This file holds density and mean nearest-neighbour distance for 9 crystals of space group P6_3/mmc that contain magnesium. The values come from SevenNet-0 calculations run in SevenNet. Mean atomic mass comes from the chemical formula, not from the calculations.

| crystal | density (g/cm³) | mean nearest-neighbour distance (Å) | mean atomic mass (u) |
|---|---|---|---|
| Mg4ScAlO7 | 3.090 | 1.97 | 21.6 |
| BaMg2 | 3.062 | 3.45 | 62.0 |
| CaMg2 | 1.729 | 3.27 | 29.6 |
| MgO | 2.943 | 2.03 | 20.2 |
| Mg2Ge | 3.409 | 2.84 | 40.4 |
| Mg3N2 | 2.601 | 2.09 | 20.2 |
| Li2MgPb | 4.530 | 2.85 | 61.3 |
| YMg2 | 2.929 | 3.15 | 45.8 |
| MgZn2 | 5.108 | 2.74 | 51.7 |

Among these crystals, the mean nearest-neighbour distance of BaMg2 is largest, at 3.45 Å. The mean nearest-neighbour distance of Mg4ScAlO7 is smallest, at 1.97 Å. Crystals with a higher mean atomic mass mostly have a larger mean nearest-neighbour distance as well. There are exceptions. The trend does not hold for MgZn2 and CaMg2. Mean atomic mass: 51.7 u for MgZn2, 29.6 u for CaMg2. Mean nearest-neighbour distance: 2.74 Å for MgZn2, 3.27 Å for CaMg2. So MgZn2 has the higher mean atomic mass, but its mean nearest-neighbour distance is smaller.